For 10 crystals of two elements we compute the Debye temperature, Young's modulus and mean nearest-neighbour distance with EAM, using LAMMPS 22 Jul 2025, and collect the results in the table below.

```
crystal  structure  elastic Debye temperature (K)  Young's modulus (GPa)  mean nearest-neighbour distance (Å)
CuAg       WC type                         254.25                  90.75                                2.738
NiAg2         Immm                         264.08                 102.84                                2.758
NiPd       WC type                         297.96                 124.66                                2.654
CoAg        P4/nmm                         300.16                 123.94                                2.587
Co2Ag       I4/mmm                         330.21                 138.35                                2.552
MgAl7        P-6m2                         331.77                  46.44                                2.848
Ni5Pd2        Immm                         345.46                 149.03                                2.517
W6Mo           R-3                         387.32                 395.56                                2.735
Ni2Mo3        C2/m                         389.19                 196.58                                2.592
Fe7Co         C2/m                         458.37                 204.07                                2.469
```

As a rule, though not without exception, the crystals with the higher Debye temperature also show the higher Young's modulus. MgAl7 and NiPd depart from the trend. With a Debye temperature of 331.77 K, MgAl7 exceeds NiPd (297.96 K), yet the Young's modulus of MgAl7, 46.44 GPa, is lower than that of NiPd, 124.66 GPa. The Debye temperature spans a range from 254.25 K for CuAg to 458.37 K for Fe7Co. If we separate the 4 crystals that contain silver from the rest, their mean Debye temperature is 287.18 K, against 368.34 K for the remainder. For W6Mo the Debye temperature is 387.32 K, for Ni2Mo3 it is 389.19 K, almost the same. The Young's modulus, in contrast, differs clearly: 395.56 GPa and 196.58 GPa.